# Bulk modulus, net spin moment per atom, mean nearest-neighbour distance and product of resistivity and mean free path: results for crystals of the Cu3Au type

The table below lists bulk modulus, net spin moment per atom, mean nearest-neighbour distance and product of resistivity and mean free path for 7 crystals of the Cu3Au type, calculated with PBEsol in VASP 6.6.1.

```
crystal	bulk modulus (GPa)	net moment per atom (μB)	mean nearest-neighbour distance (Å)	resistivity × mean free path (×10⁻¹⁶ Ω m²)
NiIr3	339.1	0.4	2.663	4.830
Ni3Tc	236.8	0.4	2.519	5.015
Fe3Ge	211.5	1.6	2.534	11.094
GaNi3	205.9	0.2	2.495	9.464
AlNi3	202.5	0.2	2.488	9.507
FePd3	200.0	1.1	2.705	11.750
GaFe3	188.6	1.7	2.544	17.363
```

In most pairs of crystals, the one with the higher bulk modulus has the smaller product of resistivity and mean free path. The tendency does not hold for Fe3Ge and GaNi3. With bulk modulus values of 211.5 GPa and 205.9 GPa, the product of resistivity and mean free path of Fe3Ge is larger: 11.094 ×10⁻¹⁶ Ω m² against 9.464 ×10⁻¹⁶ Ω m². At the top of the bulk modulus range is NiIr3 with 339.1 GPa. At the bottom is GaFe3 with 188.6 GPa.